Calculations with LDA in CP2K gave the mean nearest-neighbour distance and formation energy of 7 crystals of space group Pm-3m that contain phosphorus, which the table reports. The column of mean atomic mass is derived from the formula alone.

| crystal | mean atomic mass (u) | mean nearest-neighbour distance (Å) | formation energy (eV/atom) |
|---|---|---|---|
| Cr3GaP | 51.34 | 2.27 | 0.4846 |
| YP6 | 39.25 | 2.33 | 0.9102 |
| Al4AsP3 | 34.47 | 2.53 | −0.3486 |
| Al4As3P | 45.46 | 2.58 | −0.2895 |
| Sc4AsP3 | 43.46 | 2.62 | −1.5923 |
| Sc4As3P | 54.45 | 2.66 | −1.5258 |
| Ca3PCl3 | 36.79 | 2.78 | −2.2146 |

Across the table, the formation energy mostly decreases as the mean nearest-neighbour distance increases. Compared with Cr3GaP, YP6 has a larger mean nearest-neighbour distance (2.33 Å against 2.27 Å) but a formation energy that is higher (0.9102 eV/atom against 0.4846 eV/atom). This pair runs against the tendency. Ca3PCl3 shows the largest mean nearest-neighbour distance in the table, 2.78 Å. The smallest mean nearest-neighbour distance, 2.27 Å, belongs to Cr3GaP.